# Maximum atomic spin moment and minimum optical phonon frequency calculated for crystals of space group R-3m

This table reports the maximum atomic spin moment and minimum optical phonon frequency of 7 crystals of space group R-3m, calculated with r2SCAN using VASP.

| crystal | max. spin moment of an atom (μB) | min. optical phonon at Γ (cm⁻¹) |
|---|---|---|
| KCrO2 | 2.910 | 140.0 |
| CuCrO2 | 2.898 | 137.9 |
| KGdO2 | 6.750 | 99.7 |
| MgNiO2 | 1.643 | 246.0 |
| CrAuO2 | 2.901 | 114.9 |
| TaVO4 | 1.925 | 56.9 |
| CrAgO2 | 2.888 | 90.9 |

Of all entries, MgNiO2 has the smallest maximum atomic spin moment at 1.643 μB, whereas KGdO2 reaches 6.750 μB, the largest maximum atomic spin moment listed. Comparing the maximum atomic spin moment with the minimum optical phonon frequency across the table reveals no systematic trend.